For 15 crystals that contain nitrogen, the minimum direct gaps were calculated with HSE06@PBE using GPAW 26.7.0 and are given below. Before these calculations, all structures had been relaxed with PBEsol. Mean atomic masses are obtained from the chemical formula, not from the calculations.

| crystal | minimum direct gap (eV) | mean atomic mass (u) |
|---|---|---|
| Si5GeN8 (R-3m) | 3.71 | 23 |
| HfC5N8 (I-4) | 2.57 | 25 |
| GaC2N (P222_1) | 1.73 | 27 |
| ZrSi2N4 (R3m) | 3.52 | 29 |
| AgNO3 (R-3c) | 3.30 | 34 |
| AlGa2P2N (Imm2) | 1.16 | 40 |
| GaN (R-3m) | 1.91 | 42 |
| AlSbN2 (Pmc2_1) | 1.86 | 44 |
| Si2PbN4 (P2_1/m) | 2.28 | 46 |
| Ge3Sn3N8 (R3) | 1.84 | 49 |
| Ta3Al3N8 (Pm) | 3.77 | 53 |
| Sr2ZnN2 (I4/mmm) | 1.76 | 54 |
| Sr2BIN2 (R-3m) | 4.10 | 57 |
| AlIn5N6 (P31m) | 1.21 | 57 |
| Hf3Ge3N8 (Pm) | 2.63 | 62 |

Sr2BIN2 shows the largest minimum direct gap in the table, 4.10 eV, while AlGa2P2N shows the smallest, 1.16 eV. A plot of the mean atomic mass against the minimum direct gap would show no clear trend for this set. Although the minimum direct gap of Si5GeN8 (3.71 eV) is close to that of Ta3Al3N8 (3.77 eV), their mean atomic mass differs clearly: 23 u against 53 u.